# Minimum optical phonon frequency, lattice parameter a and minimum direct gap across crystals with the half-Heusler structure

The table lists 12 crystals with the half-Heusler structure with their minimum optical phonon frequency, lattice parameter a and minimum direct gap. I calculated all values with r2SCAN in the unnamed plane-wave code.

```
crystal,min. optical phonon at Γ (cm⁻¹),a (Å),minimum direct gap (eV)
KNaSe,121.70,7.2946,2.572
RbNaSe,101.62,7.5520,2.396
HfPtSn,153.20,6.3449,2.181
TiPtGe,196.97,5.9472,1.981
CaMgGe,207.45,6.7589,1.488
ScAuSn,150.36,6.4646,1.459
VCoSi,306.66,5.3810,1.378
HfRhP,209.92,5.9311,1.255
ThPdSn,126.47,6.7790,0.662
ThNiSn,141.51,6.5612,0.532
CePdSn,108.45,6.6892,0.243
RbCuSe,-69.49,7.0438,0.163
```

For lattice parameter a, the range runs from 5.3810 Å for VCoSi up to 7.5520 Å for RbNaSe. As a rule, the minimum optical phonon frequency is lower where the lattice parameter a is larger, with some exceptions. I note an exception in CaMgGe and ScAuSn. The lattice parameter a is 6.7589 Å for CaMgGe and 6.4646 Å for ScAuSn, and the minimum optical phonon frequency is 207.45 cm⁻¹ and 150.36 cm⁻¹, so the minimum optical phonon frequency of CaMgGe is higher. Averaged over the 3 crystals that contain selenium, the lattice parameter a is 7.2968 Å, against 6.3175 Å for the rest.

In the phonon table, a negative frequency marks an imaginary mode. Where one appears, the structure is not stable in this form.